Densities of states near the Fermi level of crystals of four elements from calculation

For 10 crystals of four elements, the densities of states near the Fermi level listed here were calculated with r2SCAN+rVV10, using VASP. All structures had first been relaxed with LDA. The mean atomic mass is given by the chemical formula alone and was not calculated.

| crystal | mean atomic mass (u) | DOS within 0.2 eV of the Fermi level (states/eV per atom) |
|---|---|---|
| VTl2CS (P-6m2) | 100.8 | 0.24 |
| HfNbCN (R3m) | 74.4 | 0.31 |
| In2Au2PdSb (P-4m2) | 142.0 | 0.32 |
| ReMoC2S2 (P2/m) | 61.7 | 0.35 |
| HfTiW2Si4 (Pmm2) | 88.3 | 0.37 |
| Hf3V2CN4 (R-3m) | 70.5 | 0.44 |
| Cs2NiAsI (Ima2) | 105.3 | 0.45 |
| Ti3V2CN4 (R-3m) | 31.4 | 0.47 |
| TiNbSiGe (Pm) | 60.4 | 0.51 |
| Cs2CoAsI (Ima2) | 105.3 | 0.56 |

Of the crystals listed, Cs2CoAsI has the highest density of states near the Fermi level, 0.56 states/eV per atom, and VTl2CS the lowest, 0.24 states/eV per atom. Across these crystals, the mean atomic mass does not follow the density of states near the Fermi level in any evident way. Calculations of this kind do not show whether all of these crystals can be made, and some of them exist only on paper.